# Point defects in crystals that contain lithium: maximum atomic spin moment and maximum shift of a host atom

Here you will find calculated values of the maximum atomic spin moment and maximum shift of a host atom for 14 point defects in crystals that contain lithium. The calculations were done with PBEsol in VASP 6.6.1.

```
crystal    crystal structure                                             defect  max. spin moment of an atom (μB)  max. shift of a host atom (Å)
NaLiNb2O6                 R3                       Li vacancy, cell of 39 atoms                              0.07                           0.15
LiNbF6                   R-3                       Li vacancy, cell of 31 atoms                              0.08                           0.14
LiNbO3                   R3c                       Li vacancy, cell of 39 atoms                              0.09                           0.14
Li3TaO4                I-43m                       Li vacancy, cell of 31 atoms                              0.11                           0.12
Li3VO4                Pmn2_1         Li vacancy (site 1 of 2), cell of 31 atoms                              0.15                           0.28
Li2Fe2CS                P4mm                       Fe vacancy, cell of 23 atoms                              0.30                           0.45
Li8TiO6               P6_3cm                   F interstitial, cell of 31 atoms                              0.43                           1.83
Li2BiSbO6                 R3                Li-on-Bi antisite, cell of 40 atoms                              0.48                           0.43
Li2TaNbO6                 R3  Ta-on-Li antisite (site 2 of 2), cell of 40 atoms                              0.48                           0.18
Li3CrO4               Pmn2_1                Li-on-Cr antisite, cell of 32 atoms                              0.54                           0.82
Li2NbBiO6                R-3                       Nb vacancy, cell of 39 atoms                              0.60                           1.09
LiFeP                 P4/nmm                        P vacancy, cell of 23 atoms                              1.57                           0.13
Li3FeN2                 Ibam                Li-on-Fe antisite, cell of 24 atoms                              1.68                           0.12
Li2AlFeO4             Pmn2_1                Fe-on-Al antisite, cell of 32 atoms                              3.94                           0.12
```

The maximum atomic spin moment ranges from 0.07 μB for the Li vacancy in NaLiNb2O6 to 3.94 μB for the Fe-on-Al antisite in Li2AlFeO4. There is no clear connection between the maximum shift of a host atom and the maximum atomic spin moment among these crystals. The 4 crystals that contain iron have a mean maximum atomic spin moment of 1.87 μB, and the others one of 0.30 μB.